For 10 crystals that contain selenium, the band gaps were computed with Elk using LDA. The values are collected in the table below. The structures used here are those obtained from a preceding relaxation with PBEsol. Strictly speaking, the mean atomic mass is not an outcome of the calculations but a consequence of the composition given by the formula. As a rule, LDA gives band gaps that are smaller than those found by measurement.

```
crystal       structure  mean atomic mass (u)  band gap (eV)
MgSe          rock salt                  51.6           1.66
ZnSe           wurtzite                  72.2           1.13
NaInSe2            R-3m                  73.9           0.90
GeSe        zinc blende                  75.8           0.00
GeSe           wurtzite                  75.8           0.52
La2SeO2           P-3m1                  77.8           2.27
PdSe          NiAs type                  92.7           0.00
SnSe          rock salt                  98.8           0.00
Cd2TeSe            P3m1                 107.8           0.00
SnPb3Se2S2         Pmm2                 120.3           0.00
```

Where the band gap is larger, the mean atomic mass is usually lower. Counter to this trend, the band gap of La2SeO2 (2.27 eV) is larger than that of NaInSe2 (0.90 eV), and yet the mean atomic mass of La2SeO2 (77.8 u) is higher than that of NaInSe2 (73.9 u).